### Calculated effective hole mass and density for crystals that contain nitrogen

The values in the following table, the effective hole mass and density of 9 crystals that contain nitrogen, were obtained from r2SCAN calculations in the unnamed plane-wave code. The mean atomic mass needs no calculation of the crystal, since it follows from the formula alone.

| crystal | structure | mean atomic mass (u) | hole mass (mₑ) | density (g/cm³) |
|---|---|---|---|---|
| BePbN2 | I-42d | 61 | 0.220 | 8.54 |
| Ba2ZnAsN | P2_1/m | 86 | 0.315 | 5.45 |
| SrTaNO2 | I4/mcm | 63 | 0.370 | 8.07 |
| InAlN2 | R3m | 42 | 0.415 | 5.46 |
| Y2ScGaN4 | R3m | 44 | 0.606 | 5.80 |
| Y3AlN4 | Pm | 44 | 0.838 | 4.63 |
| V3In3N8 | P-6 | 44 | 0.959 | 4.86 |
| Lu3Si5N9O | Pbcm | 45 | 0.961 | 6.44 |
| Al3Si5N9O | Pbcm | 20 | 1.308 | 3.27 |

The effective hole mass ranges from 0.220 mₑ for BePbN2 up to 1.308 mₑ for Al3Si5N9O. The mean atomic mass and the effective hole mass largely run against each other: a higher mean atomic mass usually comes with a smaller effective hole mass. Not every pair fits, however. Compared with InAlN2, Lu3Si5N9O has the higher mean atomic mass, 45 u against 42 u, and still its effective hole mass of 0.961 mₑ is larger than the 0.415 mₑ of InAlN2. The mean effective hole mass is 0.880 mₑ for the 3 crystals that contain oxygen and 0.559 mₑ for those that do not.

Calculations of this kind do not tell us whether all of these crystals can actually be made, and some of them exist only on paper.